Calculated values of elastic constant C12, mean nearest-neighbour distance and elastic constant C44 are given for 16 crystals of space group R-3m. All calculations were carried out in MACE at the MACE-MPA-0 level.

| crystal | C12 (GPa) | mean nearest-neighbour distance (Å) | C44 (GPa) |
|---|---|---|---|
| BaMgSe2 | 41.3 | 2.9696 | 25 |
| Al5In2 | 43.8 | 2.8779 | 13 |
| ZnPbSe2 | 55.1 | 2.8140 | 23 |
| Si3Sn | 60.3 | 2.4516 | 29 |
| Th2Zn17 | 62.2 | 2.6551 | 47 |
| BaAu4Sb2 | 69.1 | 2.8620 | 6 |
| Hf5P4C | 77.1 | 2.5144 | 110 |
| Hf2Al3Pd | 80.1 | 2.7321 | 81 |
| VNiSi4 | 92.6 | 2.3647 | 87 |
| Sc6InN7 | 97.8 | 2.2588 | 120 |
| FePd4 | 114.3 | 2.6830 | 48 |
| Fe2Ni3 | 115.7 | 2.5172 | 70 |
| BePbS2 | 118.3 | 2.5551 | 18 |
| HgPb2B2O6 | 124.5 | 1.7290 | 6 |
| Ti2Co3Ir3 | 160.0 | 2.6429 | 100 |
| Ta8C5 | 188.5 | 2.1815 | 71 |

The elastic constants C12 roughly run against the mean nearest-neighbour distances, with the lower elastic constants C12 found mostly among the crystals of larger mean nearest-neighbour distance. A counterexample is FePd4, whose mean nearest-neighbour distance (2.6830 Å) is larger than that of Si3Sn (2.4516 Å) but whose elastic constant C12 (114.3 GPa) is higher than the value for Si3Sn (60.3 GPa). Ti2Co3Ir3 and VNiSi4 likewise depart from the tendency. The mean nearest-neighbour distance of Ti2Co3Ir3 is larger (2.6429 Å versus 2.3647 Å), but its elastic constant C12 of 160.0 GPa is higher than the 92.6 GPa obtained for VNiSi4. The mean nearest-neighbour distance hardly distinguishes Th2Zn17 from Ti2Co3Ir3, at 2.6551 Å and 2.6429 Å, whereas their elastic constants C12 differ markedly, 62.2 GPa against 160.0 GPa.